We calculated the distance to the site's neighbours and change in volume per atom of 14 antimony-doped crystals with r2SCAN+D3(BJ)-ATM, using the unnamed code, and the results are listed below.

```
crystal        crystal structure                      defect  mean distance to neighbours (Å)  change in volume (%)
In2GeTe                    I-42d  Sb-doped, cell of 32 atoms                           2.8236                 2.135
Sr3SiO                      Imma  Sb-doped, cell of 40 atoms                           3.6257                 0.355
InCuTe2                    I-42d  Sb-doped, cell of 32 atoms                           2.6414                -0.296
Ga2CuAgTe2Se2                 C2  Sb-doped, cell of 40 atoms                           2.5911                -0.107
ZnCdTe2                      R3m  Sb-doped, cell of 28 atoms                           2.9826                 1.586
GaS                     P6_3/mmc  Sb-doped, cell of 32 atoms                           2.6098                 2.275
HfS2                   CdI2 type  Sb-doped, cell of 27 atoms                           2.5863                 0.731
WMo3S8                      Pmm2  Sb-doped, cell of 24 atoms                           2.7744                 2.871
CuPN2                      I-42d  Sb-doped, cell of 40 atoms                           1.9587                 3.491
BP                      wurtzite  Sb-doped, cell of 72 atoms                           2.1545                 1.313
LiTaO3                       R3c  Sb-doped, cell of 70 atoms                           1.9821                -0.187
MoS2                         R3m  Sb-doped, cell of 48 atoms                           2.7244                 0.400
GeSnO4                      Cmmm  Sb-doped, cell of 24 atoms                           2.0379                 5.095
ZnS                       P6_3mc  Sb-doped, cell of 48 atoms                           2.5338                 1.605
```

In this table there is no clear relation between distance to the site's neighbours and change in volume per atom. The change in volume per atom ranges from -0.296 % for Sb-doped InCuTe2 up to 5.095 % for Sb-doped GeSnO4.